# Calculated minimum direct gaps of crystals of space group Imm2

For 10 crystals of space group Imm2, we calculated the minimum direct gaps with Hartree-Fock, using VASP, and gathered the results in the table. The structures themselves were not relaxed in these calculations. That step had been done earlier with r2SCAN. Unlike the other properties, the mean atomic mass needs no calculation beyond simple arithmetic, since it comes straight from the formula.

| crystal | minimum direct gap (eV) | mean atomic mass (u) |
|---|---|---|
| Al5AsP4 | 7.721 | 33.4 |
| Zn2CdS3 | 9.419 | 56.6 |
| Zn2CdO3 | 10.004 | 48.5 |
| Al4Cu4Se7S | 8.820 | 59.2 |
| Zn2CdSe3 | 8.345 | 80.0 |
| Ga5AsP4 | 7.972 | 54.7 |
| In4Cu4Se7S | 7.298 | 81.1 |
| Lu4Cu4Se7S | 8.976 | 96.2 |
| Sc4Cu4Se7S | 8.739 | 63.7 |
| In5AsP4 | 6.576 | 77.3 |

In this set, the mean atomic mass does not follow the minimum direct gap in any obvious way. Of all the crystals here, Zn2CdO3 has the largest minimum direct gap (10.004 eV) and In5AsP4 the smallest (6.576 eV).